Defect formation energy and gap between filled and empty levels of point defects in crystals that contain oxygen from calculation

The following table gives defect formation energy and gap between filled and empty levels for 7 point defects in crystals that contain oxygen. The values were obtained with PBE, as implemented in VASP.

\begin{tabular}{lrrrr}
\hline
crystal & crystal structure & defect & defect formation energy (eV) & gap between filled and empty levels (eV) \\
\hline
HfZn2SnO6 & R3 & Zn vacancy (site 2 of 2), cell of 39 atoms & 5.1 & 0.1 \\
GaBiO3 & R3c & Bi-on-Ga antisite, cell of 30 atoms & 3.3 & 2.5 \\
SiGeO4 & P2\_12\_12 & Ge vacancy, cell of 23 atoms & 9.7 & 0.0 \\
Cd2Sn3O8 & C2/m & Sn-on-Cd antisite, cell of 26 atoms & 0.3 & 0.8 \\
ZrSiO4 & F-43m & Si vacancy, cell of 23 atoms & 14.9 & 0.0 \\
CsAgO & I4/mmm & O vacancy, cell of 35 atoms & 2.7 & 1.3 \\
MgZnO2 & R-3m & Zn vacancy, cell of 27 atoms & 4.6 & 0.0 \\
\hline
\end{tabular}

As a tendency, the gap between filled and empty levels is smaller for the crystals with a higher defect formation energy. The tendency fails for the Bi-on-Ga antisite in GaBiO3 and the Sn-on-Cd antisite in Cd2Sn3O8. Although the Bi-on-Ga antisite in GaBiO3 has the higher defect formation energy, 3.3 eV against 0.3 eV, its gap between filled and empty levels of 2.5 eV is larger than the 0.8 eV of the Sn-on-Cd antisite in Cd2Sn3O8. Defect energies are for neutral defects, with atoms exchanged against the pure elements.